We calculate the mean nearest-neighbour distance and Debye temperature of 19 crystals of four elements with PET-MAD-S 1.6, using UPET, and collect the results in the table below.

```
crystal            mean nearest-neighbour distance (Å)  elastic Debye temperature (K)
AlHgW2O8 (C2/c)                                 1.8848                         357.16
Si3Ge2SnN8 (Pm)                                 1.7773                         631.83
CaCuAuSn2 (P2/c)                                2.7470                         194.41
Al3InSb2P2 (Pmm2)                               2.4986                         313.38
Al6GaSbAs6 (Cm)                                 2.4733                         353.08
Ga3InSb2P2 (Fmm2)                               2.4894                         287.07
WMoSiB (P3m1)                                   2.3275                         518.43
Ca3Ag3As2P (P-6)                                2.7995                         324.90
TiIr4RuW2 (Pmm2)                                2.6773                         349.79
NaAgIBr (R3m)                                   2.9692                         150.83
Ir2RuWO8 (Cmm2)                                 1.9539                         471.89
NbMoCN (R3m)                                    2.1555                         497.03
CdCu2SiSe4 (Aem2)                               2.3599                         224.50
AlGaTeS2 (P4_3)                                 2.3436                         278.49
Cu2HgSnTe4 (I-4)                                2.6402                         173.22
AlGaCu2Te4 (I-4)                                2.5947                         225.78
CaSnNCl (R3m)                                   2.4816                         227.50
Al7GaP4N4 (P1)                                  2.0287                         671.51
AlGaBN3 (P3m1)                                  1.7320                         755.22
```

With 755.22 K, AlGaBN3 tops the table in Debye temperature, and NaAgIBr comes last with 150.83 K. The mean nearest-neighbour distance mostly decreases as the Debye temperature increases: a higher Debye temperature usually comes with a smaller mean nearest-neighbour distance.

TiIr4RuW2 departs from this trend: its Debye temperature is higher than that of CdCu2SiSe4 (349.79 K against 224.50 K), yet its mean nearest-neighbour distance is larger (2.6773 Å against 2.3599 Å). The mean nearest-neighbour distance separates AlHgW2O8 (1.8848 Å) clearly from Al6GaSbAs6 (2.4733 Å), even though their values of Debye temperature are nearly equal at 357.16 K and 353.08 K.